**Sheets that contain tellurium: density of states near the Fermi level, work function and energy above the bulk**

The 8 sheets that contain tellurium in the table are listed with their density of states near the Fermi level, work function and energy above the bulk. These were obtained from calculations with PBE+D3(BJ) in VASP 6.6.1.

| crystal | form | DOS within 0.2 eV of the Fermi level (states/eV per atom) | work function (eV) | energy above the bulk (J/m²) |
|---|---|---|---|---|
| Ge2P2Te | single layer | 0.4 | 4.9 | 0.650 |
| VPtTe2Se2 | 2 layers | 0.5 | 4.6 | 0.676 |
| NiTe | single layer | 0.8 | 4.6 | 0.878 |
| TiTe2 | 3 layers | 0.5 | 4.8 | 0.684 |
| Hf3Te2Se3S | 2 layers | 0.2 | 4.9 | 0.447 |
| HfTeS2 | 2 layers | 0.1 | 4.6 | 0.538 |
| WMoTe4 | 4 layers | 0.3 | 4.4 | 0.601 |
| HfTeS | 4 layers | 0.2 | 5.3 | 0.443 |

A higher energy above the bulk generally goes with a higher density of states near the Fermi level. An exception: HfTeS2, with a higher energy above the bulk than HfTeS (0.538 J/m² against 0.443 J/m²), has a density of states near the Fermi level of 0.1 states/eV per atom, which is lower than the 0.2 states/eV per atom of HfTeS.